Computed values for crystals that contain vanadium: net spin moments per atom

Values of net spin moments per atom for 15 crystals that contain vanadium are given below. They were computed with VASP using rSCAN. All structures had already been relaxed with r2SCAN. The calculations here used those structures. The mean atomic mass is listed for reference. It was not computed. It is fixed by the formula.

| crystal | structure | mean atomic mass (u) | net moment per atom (μB) |
|---|---|---|---|
| HfTiV2O8 | Pm | 38.02 | 0.17 |
| VMoO5 | P4/n | 32.41 | 0.14 |
| Li6VBr8 | Fm-3m | 48.79 | 0.20 |
| Zr3V2MoSi3 | Amm2 | 61.75 | 0.44 |
| LiV2O4 | spinel | 24.69 | 0.43 |
| Nb3VO8 | Pmmm | 38.14 | 0.27 |
| TiVF6 | Fm-3m | 26.60 | 0.00 |
| VW3O8 | Cmmm | 60.87 | 0.08 |
| TiVO4 | I4_1md | 27.13 | 0.17 |
| VO2 | P4_2/mnm | 27.65 | 0.33 |
| Ti6VSiC4 | P-6m2 | 34.52 | 0.10 |
| Hf6VSiC4 | P-6m2 | 99.83 | 0.12 |
| Li6VBr4Cl4 | I4/mmm | 36.93 | 0.20 |
| TiVO4 | Pmc2_1 | 27.13 | 0.17 |
| Ti3VO8 | Cmmm | 26.88 | 0.08 |

Look at the net spin moment per atom and mean atomic mass columns side by side. No clear trend appears in this set.